Calculations with optB88-vdW in SIESTA 5.4.2 give the band gap, ionisation energy and electron affinity of the 9 films with (001) faces listed here. Structural relaxation was done beforehand with PBEsol, a different method from that of the calculations themselves.

| crystal | crystal structure | film | band gap (eV) | ionisation energy (eV) | electron affinity (eV) |
|---|---|---|---|---|---|
| Y2O3(001) | P-42_1c | 5.9 Å | 2.7 | 4.14 | 1.391 |
| Ba2PbO4(001) | I4/mmm | 19.9 Å | 1.3 | 3.67 | 2.370 |
| LaNbO4(001) | I4_1/a | 8.6 Å | 3.8 | 6.83 | 2.992 |
| Ge(001) | diamond | 5.7 Å, H-capped | 1.8 | 5.27 | 3.424 |
| Ta3N5(001) | Cmcm | 15.4 Å | 1.1 | 4.81 | 3.670 |
| ZrGeO4(001) | I4_1/a | 10.5 Å | 3.8 | 7.63 | 3.843 |
| TiO2(001) | Pnma | 4.5 Å | 2.2 | 6.37 | 4.197 |
| TiMoN2O2(001) | C2/m | 6.3 Å | 1.3 | 6.42 | 5.081 |
| Hf3TiO8(001) | Immm | 10.1 Å | 1.5 | 6.96 | 5.442 |

On the whole, the electron affinity and the ionisation energy rise together: where the electron affinity is larger, the ionisation energy is mostly higher too. One counterexample is Ta3N5(001), whose electron affinity of 3.670 eV is larger than that of LaNbO4(001) (2.992 eV), although its ionisation energy, 4.81 eV, is lower than the 6.83 eV of LaNbO4(001). TiMoN2O2(001) and ZrGeO4(001) also go against the trend. TiMoN2O2(001) has the larger electron affinity of the two, 5.081 eV against 3.843 eV, and still its ionisation energy is lower, with 6.42 eV for TiMoN2O2(001) and 7.63 eV for ZrGeO4(001). The ionisation energy ranges from 3.67 eV for Ba2PbO4(001) to 7.63 eV for ZrGeO4(001). On average, the ionisation energy is 6.58 eV for the 3 crystals that contain titanium and 5.39 eV for the rest.